Below you'll find 10 crystals that contain arsenic with their band gaps. These are calculated values. The method was HSE06@PBE, run in GPAW. Before these calculations, the structures were relaxed with PBE. The mean atomic mass was not calculated. It is read off from the formula of each crystal.

\begin{tabular}{lrr}
\hline
crystal & band gap (eV) & mean atomic mass (u) \\
\hline
K5Sr2As3 (I4/mmm) & 0.753 & 60 \\
ZnSnAsP (I2\_12\_12\_1) & 0.845 & 72 \\
GaInAsP (Pc) & 0.926 & 73 \\
LiGaAsI (R3m) & 1.238 & 70 \\
Al4SbAs2P (P-42m) & 1.255 & 51 \\
Al4Sb2AsP (Fmm2) & 1.448 & 57 \\
YZnAsO (P4/nmm) & 1.904 & 61 \\
Al5InAs6 (Cm) & 1.919 & 58 \\
Al3Ga3As2P4 (Pmm2) & 2.090 & 47 \\
Al3As2P (Cc) & 2.172 & 44 \\
\hline
\end{tabular}

The band gap of Al3As2P is the largest here, 2.172 eV. The band gap of K5Sr2As3 is the smallest, 0.753 eV. Band gap and mean atomic mass mostly move in opposite directions. Where the band gap is larger, the mean atomic mass is usually lower. GaInAsP and K5Sr2As3 go against this. GaInAsP has the larger band gap, 0.926 eV against 0.753 eV. Yet its mean atomic mass is higher, 73 u against 60 u. 5 crystals in the table contain aluminium. Their mean band gap is 1.777 eV, against 1.133 eV for the others. LiGaAsI and Al4SbAs2P have nearly the same band gap, 1.238 eV and 1.255 eV. Their mean atomic mass differs clearly, 70 u against 51 u.